# Calculated densities of states near the Fermi level of crystals that contain rhodium

For 13 crystals that contain rhodium, the densities of states near the Fermi level were calculated with LDA. The calculations were run in SIESTA, and the results are collected in the table below. The geometries used here come from an earlier relaxation with r2SCAN. The mean atomic mass is determined by the formula and does not depend on the calculations.

```
crystal      structure  mean atomic mass (u)  DOS within 0.2 eV of the Fermi level (states/eV per atom)
Al2CoRh         P4/mmm                    54                                                      0.417
Ti3Rh       Cu3Au type                    62                                                      1.857
Al3RhRu2          Cmmm                    64                                                      0.669
Rh2W              Cmcm                   130                                                      0.837
Al2PtRh         P4/mmm                    88                                                      0.406
ScRhGe           P-62m                    73                                                      0.420
AlRh7            Fm-3m                    93                                                      0.987
PtRhW6          P4/mmm                   175                                                      0.889
AlRh3         P6_3/mmc                    84                                                      0.840
Zr2AlRh4Bi        R-3m                   104                                                      0.414
MnCoRhGe         F-43m                    72                                                      0.356
Rh7W             Fm-3m                   113                                                      0.953
RhSn             P2_13                   111                                                      0.296
```

No clear trend connects the mean atomic mass with the density of states near the Fermi level here. With mean atomic masses of 113 u and 111 u, Rh7W and RhSn are close in mean atomic mass. In density of states near the Fermi level they are far apart, at 0.953 states/eV per atom and 0.296 states/eV per atom. The density of states near the Fermi level ranges from 0.296 states/eV per atom for RhSn to 1.857 states/eV per atom for Ti3Rh.